The table lists the maximum atomic spin moment and defect formation energy of 9 point defects in crystals that contain vanadium, calculated with r2SCAN in the unnamed plane-wave code.

```
crystal,crystal structure,defect,max. spin moment of an atom (μB),defect formation energy (eV)
VAlCo2,Heusler,"V vacancy, cell of 31 atoms",1.0,3.5
ZrVF6,Fm-3m,"Zr-on-V antisite, cell of 32 atoms",2.2,1.1
Ca2VO3,C2/m,"O vacancy (next to 3 Ca and 3 V), cell of 47 atoms",2.3,6.4
Ti2NbVO8,Cmm2,"O interstitial, cell of 25 atoms",0.7,0.6
ScV2AgO7,C2,"O vacancy (site 3 of 4), cell of 32 atoms",0.8,4.4
LuVO4,I4_1/amd,"Lu vacancy, cell of 35 atoms",0.4,16.7
NbV3O8,Cmmm,"O interstitial, cell of 25 atoms",1.3,0.9
Mg2V2O7,C2/m,"O vacancy (2-fold site), cell of 32 atoms",0.7,3.5
Mg2VO3,Immm,"V vacancy, cell of 47 atoms",2.3,0.9
```

The defect formation energy is highest for the Lu vacancy in LuVO4, at 16.7 eV, and lowest for the O interstitial in Ti2NbVO8, at 0.6 eV. No clear trend links the defect formation energy to the maximum atomic spin moment across these crystals. Each defect is neutral, and its energy is taken relative to the pure elements, with which atoms are exchanged.